We start from a table of 17 films that contain aluminium. For each one it gives the surface energy and mean nearest-neighbour distance, as calculated with PET-OMat-S in UPET.

| crystal | crystal structure | film | surface energy (J/m²) | mean nearest-neighbour distance (Å) |
|---|---|---|---|---|
| AlGa2In2As5(010) | Cm | 8.2 Å | 0.51 | 2.5096 |
| Al2InAs3(010) | Imm2 | 18.7 Å | 0.69 | 2.4981 |
| MnAl2Co(110) | P4/mmm | 7.9 Å | 1.91 | 2.4614 |
| Li3Al2(0001) | R-3m | 18.8 Å | 1.80 | 2.6841 |
| AlGaCu(110) | half-Heusler | 12.2 Å | 1.07 | 2.4988 |
| Al3Cu2Ir(010) | Cmmm | 6.3 Å | 1.15 | 2.6005 |
| AlCo2(11-20) | P-3m1 | 4.0 Å | 1.98 | 2.4360 |
| Al3AsP2(11-20) | P3m1 | 9.8 Å | 0.81 | 2.3727 |
| AlCu8(110) | I4/mmm | 10.8 Å | 1.58 | 2.5450 |
| TaNbAl6(010) | C2/m | 7.7 Å | 1.92 | 2.7069 |
| ZnAl3C3(11-20) | R3m | 8.4 Å | 1.71 | 1.9682 |
| Y2ScAlO6(11-20) | P-6m2 | 7.0 Å | 1.01 | 1.9782 |
| KAlMo2O8(10-10) | P-3m1 | 4.9 Å | 1.81 | 1.8018 |
| Al2NiCu(110) | P4/mmm | 6.1 Å | 1.26 | 2.4934 |
| Al5As2P3(100) | Imm2 | 7.9 Å | 0.80 | 2.3706 |
| AlGa2AsP2(010) | Imm2 | 3.9 Å | 0.57 | 2.3306 |
| AlGa(100) | Aem2 | 13.7 Å | 0.61 | 2.5181 |

For this set, the mean nearest-neighbour distance and the surface energy appear to be unrelated.